Calculated density of states near the Fermi level and maximum atomic spin moment for crystals of space group C2/m

Using FLEUR MaX-R8.1 with PBEsol, we obtained the density of states near the Fermi level and maximum atomic spin moment of 12 crystals of space group C2/m, listed in the table below. All crystals entered the calculations in structures previously relaxed with PBE.

```
crystal,DOS within 0.2 eV of the Fermi level (states/eV per atom),max. spin moment of an atom (μB)
CoNi2Pd,1.3,1.9
NiPd,1.6,0.8
CoCu2,1.0,1.6
Mn4AlGaP4,0.9,0.4
Co3NiCu2,1.3,1.7
Fe5CoNi4,0.8,2.6
Fe3CoPt4,0.7,3.1
Fe2Co2Ni,1.0,2.6
Cr3Se4,0.3,3.2
Fe3Ni5Pt2,1.1,2.8
Al5Co2Ir3,0.4,0.0
Sr2RuSnO6,0.5,1.3
```

- The maximum atomic spin moment spans from 0.0 μB for Al5Co2Ir3 to 3.2 μB for Cr3Se4.
- In these data, the density of states near the Fermi level does not follow the maximum atomic spin moment in any clear way.
- Among the 4 crystals that contain iron, the maximum atomic spin moment averages 2.8 μB. Outside this group the average is 1.4 μB.